**Calculated bulk modulus and Young's modulus of crystals that contain aluminium**

The following table contains the calculated bulk modulus and Young's modulus for 17 crystals that contain aluminium. All values were obtained with SevenNet-0 in SevenNet.

| crystal | structure | bulk modulus (GPa) | Young's modulus (GPa) |
|---|---|---|---|
| AlGa2P3O12 | C2 | 33.0 | 66 |
| AlGaAuSb3 | Imm2 | 48.0 | 24 |
| AlCuTe2 | Pmn2_1 | 48.2 | 42 |
| Al4Sb3As | P-43m | 52.6 | 53 |
| AlGaIn2As2P2 | Pm | 59.2 | 66 |
| BaAlBO3F2 | P-62c | 67.0 | 88 |
| AlInCu | half-Heusler | 73.2 | 43 |
| Al2FeRu | P4/mmm | 144.7 | 181 |
| Al4NiAgIr2 | Cmmm | 156.6 | 88 |
| Al3CoRu2 | Cmmm | 170.5 | 167 |
| Mg2Al3GaO8 | R-3m | 175.1 | 215 |
| Sc3AlO6 | R3 | 181.3 | 220 |
| AlGaCoRu | P4mm | 197.9 | 161 |
| YSc2Al2N5 | C2/m | 207.3 | 268 |
| Al2Co5 | R-3m | 217.6 | 151 |
| Al5B3N8 | Pm | 238.7 | 276 |
| AlN | rock salt | 270.7 | 380 |

A tendency was seen for the Young's modulus to be higher in crystals with a higher bulk modulus. Compared with Mg2Al3GaO8, Al2Co5 had a higher bulk modulus (217.6 GPa against 175.1 GPa) but a lower Young's modulus (151 GPa against 215 GPa), contrary to the trend. The 3 crystals that contain nitrogen had a mean bulk modulus of 238.9 GPa, compared with 116.1 GPa for the remainder. The highest bulk modulus in the set belonged to AlN, at 270.7 GPa, while AlGa2P3O12 had the lowest bulk modulus, at 33.0 GPa.